Computed density, minimum optical phonon frequency, elastic constant C44 and elastic constant C12 in crystals of space group F-43m

The table lists the density, minimum optical phonon frequency, elastic constant C44 and elastic constant C12 of 12 crystals of space group F-43m, calculated with SevenNet-l3i5 in SevenNet.

| crystal | density (g/cm³) | min. optical phonon at Γ (cm⁻¹) | C44 (GPa) | C12 (GPa) |
|---|---|---|---|---|
| TiNbCo4 | 8.334 | 58.48 | 83.60 | 164 |
| TaAlWMo | 12.677 | 115.20 | 79.70 | 225 |
| GaNiCuPd | 9.467 | 145.85 | 65.92 | 169 |
| SrScIr4 | 13.740 | 78.30 | 63.85 | 171 |
| CuPdPtSn | 12.560 | 94.18 | 48.57 | 157 |
| SrTiGaIr | 9.287 | 103.30 | 44.31 | 107 |
| Cu4SiSnO8 | 5.850 | -89.13 | 40.40 | 243 |
| MnCoNiGe | 8.537 | 84.03 | 32.90 | 193 |
| NbMnGaCo | 8.540 | 40.64 | 29.84 | 131 |
| ZrSiO4 | 2.108 | 52.36 | 25.21 | 94 |
| CsLiWO4 | 4.025 | -76.92 | 17.42 | 27 |
| NaNdMgHg | 5.997 | 56.08 | 11.50 | 37 |

As a rule, the crystals with the higher density are also those whose minimum optical phonon frequency is higher. One counterexample is SrScIr4, whose density of 13.740 g/cm³ is higher than that of GaNiCuPd (9.467 g/cm³), although its minimum optical phonon frequency, 78.30 cm⁻¹, is lower than the 145.85 cm⁻¹ of GaNiCuPd. The highest density in the table belongs to SrScIr4 (13.740 g/cm³), the lowest to ZrSiO4 (2.108 g/cm³). A mean density of 3.994 g/cm³ is found for the 3 crystals that contain oxygen, against 9.904 g/cm³ for all other entries. When a phonon frequency in the table is negative, it is in fact imaginary, and the structure cannot be stable in the form shown.